### Results for crystals of space group Pmc2_1: band gaps

This table contains band gaps of 9 crystals of space group Pmc2_1, computed at the HSE06 level with VASP. Structural relaxation had been carried out separately, with r2SCAN, prior to these calculations. The mean atomic mass is not a calculated result. It follows directly from the chemical formula.

```json
[
  {"crystal": "AlBN2", "band gap (eV)": 5.5, "mean atomic mass (u)": 16.45},
  {"crystal": "AlGaPN", "band gap (eV)": 1.1, "mean atomic mass (u)": 35.42},
  {"crystal": "TaNbO5", "band gap (eV)": 4.1, "mean atomic mass (u)": 50.55},
  {"crystal": "InBPN", "band gap (eV)": 0.0, "mean atomic mass (u)": 42.65},
  {"crystal": "CuAgP2Se2", "band gap (eV)": 0.0, "mean atomic mass (u)": 65.22},
  {"crystal": "TiSiC2", "band gap (eV)": 1.4, "mean atomic mass (u)": 24.99},
  {"crystal": "WSiC2", "band gap (eV)": 0.0, "mean atomic mass (u)": 58.99},
  {"crystal": "ZnGaNO", "band gap (eV)": 2.6, "mean atomic mass (u)": 41.28},
  {"crystal": "HfSiC2", "band gap (eV)": 1.0, "mean atomic mass (u)": 57.65}
]
```

Where the mean atomic mass is higher, the band gap is usually smaller. An exception is seen for TaNbO5 and AlGaPN: TaNbO5 has the higher mean atomic mass of the two (50.55 u against 35.42 u), yet its band gap is larger (4.1 eV against 1.1 eV). Another exception is found for HfSiC2 and InBPN. Although HfSiC2 has the higher mean atomic mass (57.65 u against 42.65 u), its band gap of 1.0 eV is larger than that of InBPN (0.0 eV). The mean band gap is 0.4 eV for the 3 crystals that contain phosphorus and 2.4 eV for all others.